# Band gap and effective hole mass for crystals of three elements

For 10 crystals of three elements, the table shows band gap and effective hole mass. These are results of LAK calculations run in VASP 6.6.1.

```
crystal                    band gap (eV)  hole mass (mₑ)
B3SbO6 (C2)                         4.50             2.5
LuYF6 (P2/m)                        7.83             3.0
YNbO4 (Cmmm)                        2.70             2.3
MoPbO4 (I4_1/a)                     3.17             1.5
Al4Sb3As (P-43m)                    1.23             0.2
Al2SbP (P-4m2)                      1.25             0.3
LaAlO3 (R-3c)                       4.50             1.7
BaZrO3 (cubic perovskite)           3.79             1.3
Hf3TiO8 (I-42m)                     3.84             1.7
GaIn3N4 (P3m1)                      0.47             0.2
```

The effective hole mass and the band gap broadly rise together in this table. YNbO4 and BaZrO3 are an exception. The effective hole mass of YNbO4, 2.3 mₑ, exceeds that of BaZrO3, 1.3 mₑ, yet the band gap of YNbO4 is smaller: 2.70 eV against 3.79 eV. The smallest band gap is that of GaIn3N4, 0.47 eV. The largest is that of LuYF6, 7.83 eV.